For 8 crystals that contain oxygen we have calculated the effective hole mass, mean nearest-neighbour distance, effective electron mass and band gap with PBE, using VASP, and the results are collected in the following table.

| crystal | structure | hole mass (mₑ) | mean nearest-neighbour distance (Å) | electron mass (mₑ) | band gap (eV) |
|---|---|---|---|---|---|
| NbVO5 | Pmc2_1 | 3.66 | 1.78 | 1.2 | 1.474 |
| SiAs2O5 | Cmc2_1 | 2.57 | 1.74 | 0.6 | 3.071 |
| MgCdSn2O4 | Pm | 1.14 | 2.10 | 0.5 | 0.691 |
| In2Pb2O5 | Ima2 | 1.33 | 2.19 | 0.5 | 1.348 |
| Ca2SnPbO6 | C2/m | 1.59 | 2.15 | 0.4 | 0.905 |
| HfSi2SnO8 | P-1 | 1.77 | 1.84 | 0.4 | 2.566 |
| Al2GaInSiO8 | Cm | 2.94 | 1.85 | 0.4 | 2.206 |
| ZrHfSiGeO8 | Pmmm | 2.53 | 1.94 | 0.3 | 1.345 |

The table suggests that the mean nearest-neighbour distance generally runs against the effective hole mass: crystals whose effective hole mass is larger mostly have a mean nearest-neighbour distance that is smaller. NbVO5 is one case that doesn't fit. Its effective hole mass of 3.66 mₑ is larger than the 2.57 mₑ of SiAs2O5. Its mean nearest-neighbour distance of 1.78 Å is larger than the 1.74 Å of SiAs2O5. The mean nearest-neighbour distance ranges from 1.74 Å for SiAs2O5 up to 2.19 Å for In2Pb2O5. We should keep in mind that PBE tends to give band gaps smaller than those found by measurement.